### Sheets that contain selenium and their calculated minimum direct gap and ionisation energy

This table covers 13 sheets that contain selenium. For each crystal it gives the minimum direct gap and ionisation energy. The values come from calculations with PBEsol, run in Quantum ESPRESSO.

<table>
<tr><th>crystal</th><th>minimum direct gap (eV)</th><th>ionisation energy (eV)</th></tr>
<tr><td>Sn4TeSe3</td><td>0.57</td><td>4.075</td></tr>
<tr><td>In2Se3</td><td>0.66</td><td>6.181</td></tr>
<tr><td>ZrSn2Se6</td><td>0.73</td><td>5.853</td></tr>
<tr><td>MgIn2Se4</td><td>0.76</td><td>5.300</td></tr>
<tr><td>Ge4TeSe3</td><td>0.80</td><td>4.236</td></tr>
<tr><td>HfPtSe2S2</td><td>0.86</td><td>5.492</td></tr>
<tr><td>Hf4SeS7</td><td>1.00</td><td>6.189</td></tr>
<tr><td>BiSbSe3</td><td>1.03</td><td>5.579</td></tr>
<tr><td>VReSe4</td><td>1.19</td><td>5.199</td></tr>
<tr><td>Zr3Se4S2</td><td>1.21</td><td>5.769</td></tr>
<tr><td>Sn3Se4S2</td><td>1.27</td><td>6.184</td></tr>
<tr><td>MgBi2Se4</td><td>1.46</td><td>5.171</td></tr>
<tr><td>Na2SnH6Se6</td><td>1.96</td><td>5.390</td></tr>
</table>

The highest ionisation energy belongs to Hf4SeS7. The lowest ionisation energy belongs to Sn4TeSe3. Sorting these crystals by minimum direct gap gives no clear pattern in the ionisation energy. 4 crystals in the table contain sulfur. Their mean ionisation energy is 5.909 eV. The mean for the other crystals is 5.220 eV.